### Calculated band gaps of crystals of space group I-4m2 that contain sulfur

Calculations with VASP at the LAK level yielded the band gaps reported below for 10 crystals of space group I-4m2 that contain sulfur. Structural relaxation preceded these calculations and was done with PBE. The mean atomic mass is not a calculated result but follows directly from the chemical formula.

| crystal | mean atomic mass (u) | band gap (eV) |
|---|---|---|
| Zn4BeS5 | 43.1 | 3.48 |
| Y2GeS4 | 54.1 | 1.73 |
| Mg3Te2S | 60.0 | 2.88 |
| GeSb2S4 | 63.5 | 0.00 |
| MgCd4TeS4 | 73.0 | 1.24 |
| Zn3Te2S | 80.6 | 1.72 |
| Cd4HgS5 | 81.1 | 1.33 |
| Cd5Te2SeS2 | 96.0 | 1.02 |
| Cd3Te2S | 104.1 | 1.13 |
| Hg3Te2S | 148.2 | 0.00 |

Replacing one element by its heavier group neighbour lowers the band gap at each step of the series Zn3Te2S 1.72 eV, Cd3Te2S 1.13 eV, Hg3Te2S 0.00 eV. The mean atomic mass tends to decrease as the band gap increases, so that crystals whose band gap is larger mostly show a lower mean atomic mass. For Cd4HgS5 and GeSb2S4 the tendency does not hold. With 1.33 eV, the band gap of Cd4HgS5 is larger than the 0.00 eV of GeSb2S4, yet its mean atomic mass, 81.1 u, is higher than 63.5 u.